# Computed volume per atom, lattice parameter b and lattice parameter c of crystals of space group Pmmn that contain nitrogen

We run PBEsol calculations in the unnamed code on 9 crystals of space group Pmmn that contain nitrogen and collect their volume per atom, lattice parameter b and lattice parameter c in the table below.

<table>
<tr><th>crystal</th><th>volume per atom (Å³)</th><th>b (Å)</th><th>c (Å)</th></tr>
<tr><td>YScN2</td><td>12.746</td><td>4.70</td><td>6.604</td></tr>
<tr><td>Zr2CN</td><td>12.278</td><td>4.60</td><td>6.536</td></tr>
<tr><td>Hf2CN</td><td>11.842</td><td>4.55</td><td>6.458</td></tr>
<tr><td>ScInN2</td><td>11.854</td><td>4.57</td><td>6.402</td></tr>
<tr><td>ScZrN2</td><td>11.448</td><td>4.51</td><td>6.373</td></tr>
<tr><td>Nb2CN</td><td>10.795</td><td>4.40</td><td>6.277</td></tr>
<tr><td>ScGaN2</td><td>10.301</td><td>4.43</td><td>6.040</td></tr>
<tr><td>Ti2CN</td><td>9.584</td><td>4.24</td><td>6.018</td></tr>
<tr><td>ScAlN2</td><td>9.788</td><td>4.36</td><td>5.989</td></tr>
</table>

The table shows a clear tendency. Crystals whose volume per atom is larger mostly have a lattice parameter b that is larger too. Nb2CN breaks this: its volume per atom is 10.795 Å³ against 10.301 Å³ for ScGaN2, so it has the larger volume per atom, yet its lattice parameter b of 4.40 Å is smaller than the 4.43 Å of ScGaN2. ScAlN2 9.788 Å³, ScGaN2 10.301 Å³, ScInN2 11.854 Å³: we swap one element for the next one down its group, and the volume per atom goes up at every step. YScN2 has the largest volume per atom in the table, 12.746 Å³, and Ti2CN has the smallest, 9.584 Å³.